## Crystals that contain selenium: band gaps

Using Quantum ESPRESSO 7.5 with optB88-vdW, we computed the band gaps of 11 crystals that contain selenium. The table gives the values. All calculations started from structures that had been relaxed with PBEsol. The column for mean atomic mass came from the formula alone, not from the calculations.

```
crystal             mean atomic mass (u)  band gap (eV)
HgSe (zinc blende)                 139.8            0.0
CdSn4Se5 (I4/m)                     98.2            0.0
GeSn4Te4Se (R3m)                   113.7            0.2
Cd3TeSeS (Pmm2)                     96.0            0.4
Cd3TeSeS (Imm2)                     96.0            0.4
Cd3Se2S (Imm2)                      87.9            0.6
Mg2Zn2Te3Se (R3m)                   80.1            0.6
CdPbTeSe (P3m1)                    131.5            0.6
K3BaSe2Br (P4/mmm)                  70.4            0.7
MgZnSe2 (R3m)                       61.9            1.6
Mg3TeSeS (Imm2)                     51.9            2.0
```

For the 3 crystals that contain magnesium, the mean band gap came to 1.4 eV, compared with 0.4 eV for the others. There was a general trend in the table for the mean atomic mass to be lower when the band gap was larger. An exception to this was found in CdPbTeSe compared with Cd3TeSeS (Pmm2): 0.6 eV against 0.4 eV for the band gap, which is larger for CdPbTeSe, but 131.5 u against 96.0 u for the mean atomic mass, which is higher for CdPbTeSe.